**Fermi velocity and maximum atomic spin moment of crystals that contain titanium**

The table holds 6 crystals that contain titanium. It lists their Fermi velocity and maximum atomic spin moment. VASP 6.6.1 was used to compute these with PBEsol. Unlike the other values, the mean atomic mass is not computed. It comes from the formula alone.

\begin{tabular}{lrrrr}
\hline
crystal & structure & mean Fermi velocity (×10⁵ m/s) & max. spin moment of an atom (μB) & mean atomic mass (u) \\
\hline
TiCrSb2 & P-3m1 & 2.317 & 2.42 & 86 \\
LiTiFePt & F-43m & 2.515 & 0.85 & 76 \\
TiGaFe2 & Heusler & 1.973 & 0.56 & 57 \\
Ti2MnFe & P4/mmm & 3.927 & 0.63 & 52 \\
SrTiO2 & R3m & 2.319 & 0.31 & 42 \\
TiCrSiN & R3m & 2.200 & 0.45 & 35 \\
\hline
\end{tabular}

Crystals with a larger maximum atomic spin moment mostly have a higher mean atomic mass as well. This is a tendency, not a strict rule. An exception: Ti2MnFe has a maximum atomic spin moment of 0.63 μB, above the 0.56 μB of TiGaFe2. Its mean atomic mass, 52 u, is lower than the 57 u of TiGaFe2. Of all crystals here, TiCrSb2 has the largest maximum atomic spin moment. Its value is 2.42 μB. The smallest maximum atomic spin moment is that of SrTiO2, at 0.31 μB.